## Mean nearest-neighbour distance, minimum direct gap, interlayer binding energy and layer spacing in a set of sheets that contain sulfur

Here are 10 sheets that contain sulfur. For each one the table gives the mean nearest-neighbour distance, minimum direct gap, interlayer binding energy and layer spacing. These are calculated values, from PBE+D3(BJ) runs in VASP.

```
crystal	form	mean nearest-neighbour distance (Å)	minimum direct gap (eV)	binding energy of the two layers (J/m²)	layer spacing (Å)
In2S3	turned 180°, S over In	2.5830	1.145	0.329	8.8849
InS	parallel, S over a hollow	2.5340	1.429	0.286	8.0663
SnSeS	parallel, S over Se	2.6402	1.059	0.197	6.7367
WTeS	turned 180°, S over a hollow	2.5249	0.552	0.530	6.5815
ZrSeS	parallel, S over Se	2.6014	1.148	0.274	6.4739
WSeS	parallel, Se over a hollow	2.4543	1.271	0.551	6.2134
SiSeS	turned 180°, Se over Si	2.3722	1.139	0.340	5.9399
HfS2	turned 180°, S over Hf	2.5387	2.023	0.355	5.8603
ZrS2	turned 180°, S over Zr	2.5596	1.633	0.360	5.8208
PtSeS	parallel, Se over Se	2.4454	0.895	0.555	4.8679
```

The mean nearest-neighbour distance ranges from 2.3722 Å for SiSeS to 2.6402 Å for SnSeS. On the whole, a crystal with a higher interlayer binding energy has a smaller mean nearest-neighbour distance. This is a tendency, not a law. Compare WTeS and SiSeS. WTeS has the higher interlayer binding energy, 0.530 J/m² against 0.340 J/m². But its mean nearest-neighbour distance, 2.5249 Å, is larger than the 2.3722 Å of SiSeS.